## A table of mean nearest-neighbour distance, Young's modulus and lattice parameter b for crystals of space group P2/m

We report the mean nearest-neighbour distance, Young's modulus and lattice parameter b of 10 crystals of space group P2/m, calculated at the SevenNet-l3i5+D3(BJ) level with SevenNet.

| crystal | mean nearest-neighbour distance (Å) | Young's modulus (GPa) | b (Å) |
|---|---|---|---|
| ScAlCu2O4 | 1.882 | 147.1 | 3.0192 |
| AlGaCu2O4 | 1.884 | 166.6 | 2.9065 |
| AlInCu2O4 | 1.896 | 142.7 | 3.0565 |
| TaSbO5 | 1.939 | 170.7 | 3.8464 |
| GeSn3O8 | 2.003 | 235.2 | 3.1591 |
| HfCd4SiO8 | 2.046 | 133.8 | 3.0902 |
| Sc5AlN6 | 2.180 | 340.7 | 3.1231 |
| Sc5GaN6 | 2.206 | 318.3 | 3.1461 |
| Sc5InN6 | 2.242 | 314.2 | 3.1943 |
| BiSbTe3 | 3.055 | 42.2 | 4.3236 |

Crystals with a larger lattice parameter b tend to have a larger mean nearest-neighbour distance as well. The trend does not hold for TaSbO5 and Sc5AlN6. Although TaSbO5 has the larger lattice parameter b (3.8464 Å versus 3.1231 Å), its mean nearest-neighbour distance of 1.939 Å is smaller than the 2.180 Å of Sc5AlN6. Among these crystals, BiSbTe3 has the largest mean nearest-neighbour distance (3.055 Å) and ScAlCu2O4 the smallest (1.882 Å). In the series Sc5AlN6 2.180 Å, Sc5GaN6 2.206 Å, Sc5InN6 2.242 Å, only one element changes, moving down its group, and the mean nearest-neighbour distance increases every time.